Table: ionisation energy, band gap and electron affinity for sheets that contain arsenic

For this entry we calculated the ionisation energy, band gap and electron affinity of 6 sheets that contain arsenic, using r2SCAN+rVV10 as implemented in VASP 6.6.1. We did not relax the structures again here. They come from an earlier relaxation with r2SCAN+D3(BJ).

```
crystal          form  ionisation energy (eV)  band gap (eV)  electron affinity (eV)
As2Se3       2 layers                   5.255          0.823                    4.43
Ge3As2P      2 layers                   5.189          1.219                    3.97
B2AsN        2 layers                   5.519          1.811                    3.71
SbAsI6   single layer                   6.234          2.273                    3.96
As2O3        2 layers                   6.227          4.163                    2.06
SbAsO4   single layer                   6.985          4.266                    2.72
```

If you sort by electron affinity, you will see the band gap fall as the electron affinity rises for most of the crystals, though not for every one. An exception to watch for is SbAsI6. Its electron affinity of 3.96 eV is above the 3.71 eV of B2AsN, and still its band gap (2.273 eV) is larger than that of B2AsN (1.811 eV). Of all the entries, As2Se3 has the largest electron affinity, at 4.43 eV, and As2O3 has the smallest, at 2.06 eV.